Table of point defects in crystals that contain manganese with computed maximum atomic spin moment and density of states near the Fermi level

Here we have 9 point defects in crystals that contain manganese. Their maximum atomic spin moment and density of states near the Fermi level were computed with HSE06, using the unnamed plane-wave code. The structures used here had already been relaxed with PBEsol.

```
crystal  crystal structure                      defect  max. spin moment of an atom (μB)  DOS within 0.4 eV of the Fermi level (states/eV per atom)
MnB2                P6/mmm  Al-doped, cell of 24 atoms                              3.29                                                      0.076
MnCrAs              P4/nmm  Mg-doped, cell of 24 atoms                              4.07                                                      0.202
ScMnAsO             P4/nmm  Cd-doped, cell of 32 atoms                              3.63                                                      0.253
MnGa4                Im-3m  Fe-doped, cell of 30 atoms                              3.05                                                      0.260
MnNi3           Cu3Au type  Pd-doped, cell of 32 atoms                              3.88                                                      0.305
MnRu2Sb            Heusler  Sc-doped, cell of 32 atoms                              4.14                                                      0.305
Mn2Ge             P6_3/mmc  Sb-doped, cell of 36 atoms                              3.55                                                      0.317
MnPd             CsCl type  Pt-doped, cell of 32 atoms                              4.41                                                      0.359
MnAlCo2            Heusler  Ir-doped, cell of 32 atoms                              3.51                                                      0.402
```

The maximum atomic spin moment runs from 3.05 μB for Fe-doped MnGa4 up to 4.41 μB for Pt-doped MnPd. Knowing the maximum atomic spin moment of a crystal here tells you little about its density of states near the Fermi level.